Calculated lattice parameter a and elastic constant C44 for crystals of space group Fm-3m

Here are lattice parameter a and elastic constant C44 for 10 crystals of space group Fm-3m. None of these are measured. They were calculated with GFN1-xTB in tblite.

| crystal | a (Å) | C44 (GPa) |
|---|---|---|
| TiRh7 | 7.683 | 123 |
| Rh7Sn | 7.643 | 131 |
| Rh7W | 7.727 | 115 |
| Ir7Sb | 7.680 | 148 |
| AlPd7 | 7.900 | 32 |
| Ir7W | 7.875 | 138 |
| CdAg6Cl8 | 11.046 | 6 |
| ZnAg6Cl8 | 11.045 | 8 |
| MgAg6Cl8 | 10.998 | 7 |
| Pt7Sn | 8.106 | 9 |

Ir7Sb has the highest elastic constant C44, at 148 GPa. CdAg6Cl8 has the lowest, at 6 GPa. There is a tendency here. A higher elastic constant C44 mostly means a smaller lattice parameter a. The tendency does not hold for Ir7W and TiRh7. The elastic constant C44 is 138 GPa for Ir7W and 123 GPa for TiRh7. The lattice parameter a is 7.875 Å for Ir7W and 7.683 Å for TiRh7, so larger for Ir7W. 3 crystals here contain chlorine. Their mean elastic constant C44 is 7 GPa. For the others, it is 99 GPa.